# Crystals that contain tantalum: calculated maximum atomic spin moment and formation energy

This screening covered 11 crystals that contain tantalum. Their maximum atomic spin moment and formation energy were computed with PBE+U in VASP 6.6.1 and are collected in the table. Unlike the other columns, the mean atomic mass comes from the formula alone, not from the calculations.

\begin{tabular}{lrrrr}
\hline
crystal & structure & mean atomic mass (u) & max. spin moment of an atom (μB) & formation energy (eV/atom) \\
\hline
CsTa2FeO7 & Pmc2\_1 & 60.24 & 4.2 & -2.76 \\
Sr3Ta2CoO9 & C2 & 55.18 & 2.7 & -3.19 \\
TaVMn3O9 & P2\_1 & 38.62 & 4.4 & -2.35 \\
NaTaNiO4 & P4\_322 & 46.66 & 1.8 & -2.46 \\
Li2TaNi3O8 & R-3m & 35.64 & 1.4 & -1.85 \\
CsTaCr3O9 & Pmn2\_1 & 43.85 & 2.5 & -2.35 \\
Na3TaMn2O6 & Fddd & 37.98 & 4.6 & -2.41 \\
Li2Ta2Co2O9 & P-3c1 & 42.51 & 0.0 & -2.42 \\
Ta2ZnNi3O9 & P3c1 & 49.82 & 1.8 & -2.29 \\
TaCrAgO5 & C2/c & 52.60 & 2.0 & -2.20 \\
Eu7TaSi4 & Pmn2\_1 & 113.08 & 6.8 & -0.29 \\
\hline
\end{tabular}

The formation energy ranges from -3.19 eV/atom for Sr3Ta2CoO9 to -0.29 eV/atom for Eu7TaSi4. Knowing the formation energy of a crystal in this set tells us little about its mean atomic mass.